**Values of work function and density of states near the Fermi level in films that contain rhodium**

The table lists the work function and density of states near the Fermi level of 7 films that contain rhodium, calculated with HSE06 in the unnamed code. Before these calculations, all structures were relaxed with PBEsol.

```
crystal         crystal structure                     film  work function (eV)  DOS within 0.2 eV of the Fermi level (states/eV per atom)
VRh8(100)                       –   8 Å, Rh at the surface                 4.3                                                       0.77
VRh5Ir3(100)                    –   8 Å, Ir at the surface                 4.7                                                       0.75
Zr2Nb3Rh5(101)                  –  11 Å, Zr at the surface                 4.1                                                       0.63
NbRh(101)                       –  11 Å, Nb at the surface                 4.3                                                       0.51
Ta2Nb3Rh5(101)                  –  11 Å, Ta at the surface                 4.5                                                       0.47
Co3Rh2(0001)                    –  10 Å, Rh at the surface                 5.3                                                       0.43
Co3Rh(311)             Cu3Au type                    5.4 Å                 4.2                                                       0.23
```

No systematic dependence of the density of states near the Fermi level on the work function is apparent. Co3Rh2(0001) marks the upper end of the work function range with 5.3 eV, and Zr2Nb3Rh5(101) the lower end with 4.1 eV.